# Table: lattice parameter a and elastic constant C33 of crystals of space group R-3

I've put the lattice parameter a and elastic constant C33 of 11 crystals of space group R-3 into the table below. The figures come from PET-OMat-S+D3(BJ) calculations run in UPET 0.3.1.

```
crystal     a (Å)  C33 (GPa)
Al6MoO12   8.6282     341.07
Na2MoSnO6  5.4957     221.78
HfSn2S6    6.3414      43.08
Al6TeO12   8.6542     329.27
LuScB2S6   5.9873      79.46
BiSbI6     7.4437      17.86
ScInB2S6   5.9589      86.08
Na2SnTeO6  5.5179     225.39
LaScB2S6   6.0961      69.51
Cu2GeCl6   6.1902      35.11
ZnSnS3     6.3774      37.47
```

The elastic constant C33 is highest for Al6MoO12, at 341.07 GPa, and lowest for BiSbI6, at 17.86 GPa. Comparing elastic constant C33 with lattice parameter a across these crystals, I find no recognisable pattern.